### Computed electron affinity and band gap of films with (11-20) faces

For 7 films with (11-20) faces, the electron affinity and band gap given here were computed at the SCAN+rVV10 level using VASP. Structural relaxation was carried out beforehand with HSE06, and the resulting structures were used without further change.

| crystal | crystal structure | film | electron affinity (eV) | band gap (eV) |
|---|---|---|---|---|
| AlBN2(11-20) | R3m | 5.7 Å | 2.4 | 3.103 |
| Al2Ga3SbP4(11-20) | R3m | 5.9 Å | 5.0 | 0.366 |
| Sr2ScBiO6(11-20) | R-3 | 11.6 Å | 4.5 | 1.776 |
| CaSnO3(11-20) | R-3 | 11.0 Å | 3.7 | 2.847 |
| Zn2BeTeSe2(11-20) | P3m1 | 9.9 Å | 3.5 | 2.281 |
| ZrZnN2(11-20) | P3m1 | 9.8 Å | 2.0 | 2.543 |
| MgCN2(11-20) | P6_3/mmc | 6.5 Å | 1.9 | 3.863 |

Taken as a whole, the entries with a larger band gap show a smaller electron affinity in most cases. A case that does not fit is the comparison of AlBN2(11-20) (band gap 3.103 eV, electron affinity 2.4 eV) with ZrZnN2(11-20) (band gap 2.543 eV, electron affinity 2.0 eV), where the larger band gap is accompanied by a larger electron affinity. Of all entries, MgCN2(11-20) shows the largest band gap (3.863 eV). At the other end stands Al2Ga3SbP4(11-20), with 0.366 eV.